### Calculated mean nearest-neighbour distance and surface energy of films with (100) faces

We calculate the mean nearest-neighbour distance and surface energy of 7 films with (100) faces with PET-OMAD-S, using UPET, and collect the results in the table below.

| crystal | crystal structure | film | mean nearest-neighbour distance (Å) | surface energy (J/m²) |
|---|---|---|---|---|
| Si3GeC2(100) | Imm2 | 8.0 Å | 1.9488 | 1.619 |
| CuBiTeO(100) | P4/nmm | 4.0 Å | 2.2649 | 0.365 |
| AlGa4P5(100) | I-4 | 13.1 Å | 2.3586 | 1.250 |
| SrPd2Ge2(100) | I4/mmm | 4.4 Å | 2.5499 | 0.887 |
| NbAs(100) | I4_1md | 6.9 Å | 2.5546 | 2.304 |
| TiSi(100) | Cmmm | 5.5 Å | 2.6582 | 1.729 |
| NbMo(100) | Cmmm | 8.1 Å | 2.6684 | 3.107 |

You can see a tendency for the mean nearest-neighbour distance to be larger where the surface energy is higher. Si3GeC2(100) and SrPd2Ge2(100) go against the tendency. The surface energy of Si3GeC2(100) is higher (1.619 J/m², compared with 0.887 J/m²), and still its mean nearest-neighbour distance is smaller: 1.9488 Å compared with 2.5499 Å.